Included here are 8 crystals of space group P6_3mc, each with its bulk modulus, minimum direct gap and lattice parameter a. The calculations were carried out in Quantum ESPRESSO at the PBEsol level.

| crystal | bulk modulus (GPa) | minimum direct gap (eV) | a (Å) |
|---|---|---|---|
| TiSi2C3 | 199.2 | 1.1 | 3.1382 |
| LiRuN | 106.8 | 1.0 | 3.1619 |
| VAlC2 | 166.1 | 0.8 | 3.2892 |
| VInC2 | 146.7 | 1.3 | 3.4134 |
| Sc2SeSO | 95.4 | 1.3 | 3.5453 |
| ZnS | 79.2 | 2.1 | 3.7829 |
| NaSnAs | 29.6 | 0.5 | 4.0038 |
| MgHgTe2 | 38.8 | 0.2 | 4.6000 |

At 199.2 GPa, the bulk modulus of TiSi2C3 is the highest in the table, whereas that of NaSnAs, at 29.6 GPa, is the lowest. In most cases, the entries with a larger lattice parameter a are those with a lower bulk modulus. The trend does not hold for VAlC2 and LiRuN. Although VAlC2 has the larger lattice parameter a of the two (3.2892 Å versus 3.1619 Å), its bulk modulus of 166.1 GPa is higher than that of LiRuN (106.8 GPa). For TiSi2C3 and LiRuN, the lattice parameter a is much the same, 3.1382 Å as against 3.1619 Å. The bulk modulus is not: 199.2 GPa for TiSi2C3 and 106.8 GPa for LiRuN. Of the crystals in the table, 3 contain carbon. Their mean bulk modulus is 170.7 GPa, whereas the others average 70.0 GPa.